# Computed values of surface energy and mean nearest-neighbour distance for films with (010) faces

The following table contains surface energy and mean nearest-neighbour distance for 11 films with (010) faces. The values were calculated with SevenNet 0.13.0 at the SevenNet-l3i5 level.

```
crystal          crystal structure    film  surface energy (J/m²)  mean nearest-neighbour distance (Å)
CoNiSi2(010)                Pmc2_1  23.0 Å                  2.660                               2.2690
ZrO2(010)                   P2_1/c  10.5 Å                  2.020                               2.0604
MnFe3(010)                    Cmmm   3.9 Å                  1.709                               2.3608
ZrHfO4(010)                     Pc  10.1 Å                  1.604                               2.0722
HfSnO4(010)                   Cmmm  13.7 Å                  1.098                               2.0407
YCN(010)                      C2/m   7.4 Å                  1.002                               1.6613
AlGaInP3(010)                 Imm2   8.0 Å                  0.714                               2.3944
Ta2O5(010)                    Pmmn  13.0 Å                  0.665                               1.9312
NiSb2(010)                    Pnnm   9.6 Å                  0.631                               2.5370
Li2PdO2(010)                  Immm   7.6 Å                  0.552                               1.9687
MgZn2CdTe4(010)                 Cm   6.7 Å                  0.237                               2.6793
```

The mean nearest-neighbour distance and the surface energy do not appear to be related in any clear way here. The surface energy is 1.709 J/m² for MnFe3(010) and 0.714 J/m² for AlGaInP3(010), a clear difference, even though the mean nearest-neighbour distance is almost the same (2.3608 Å and 2.3944 Å).